This step of the workflow collects the lattice parameter a and density of 6 crystals with the fluorite structure, each calculated with WC using ABINIT.

```
crystal,a (Å),density (g/cm³)
CaF2,5.4159,3.3
SrF2,5.7546,4.4
WSi2,5.8487,8.0
PbF2,5.8997,7.9
BaF2,6.1557,5.0
ZrS2,6.1947,4.3
```

- For these crystals, the lattice parameter a does not follow the density in any clear way.
- The largest lattice parameter a in the table belongs to ZrS2 (6.1947 Å), and the smallest to CaF2 (5.4159 Å).
- The lattice parameter a increases at each step of the series CaF2 5.4159 Å, SrF2 5.7546 Å, BaF2 6.1557 Å. In this series, one element moves down a group while the rest stay the same.